Below are calculated maximum gap near the Fermi level and change in volume per atom for 9 point defects in crystals that contain molybdenum. The values come from rev-vdW-DF2 calculations run in CP2K.

```
crystal     crystal structure                                                               defect  max. gap near the Fermi level (eV)  change in volume (%)
WMoTe4                  P-3m1                                                              4.17% P                                0.24                  -1.5
Mo4TeSe3S4                 Pm                                                               25% Nb                                0.28                   1.2
MoS2                 P6_3/mmc                                                             12.5% Hf                                0.36                   1.7
MoSeS                  P6_3mc  P-doped, +1.5% biaxial strain in the (0001) plane, cell of 24 atoms                                0.42                  -1.4
Mo4Se7S                   R3m                                           As-doped, cell of 24 atoms                                0.53                  -1.5
MoTe2                P6_3/mmc    V-doped, +1% biaxial strain in the (0001) plane, cell of 24 atoms                                0.60                  -0.9
WMoTe2Se2               P-6m2                                            S-doped, cell of 24 atoms                                0.82                  -1.8
WMoS4                   P-6m2                   11.1% Sc, −0.5% biaxial strain in the (0001) plane                                0.91                  -0.8
WMoSe3S                  P3m1                                                               25% Bi                                0.91                   4.5
```

Sorting by change in volume per atom leaves the maximum gap near the Fermi level without a recognizable pattern. Of the entries, 6 contain sulfur. Their mean change in volume per atom is 0.6 %, compared with -1.4 % for the remainder. The change in volume per atom ranges from -1.8 % for S-doped WMoTe2Se2 to 4.5 % for WMoSe3S with 25% Bi.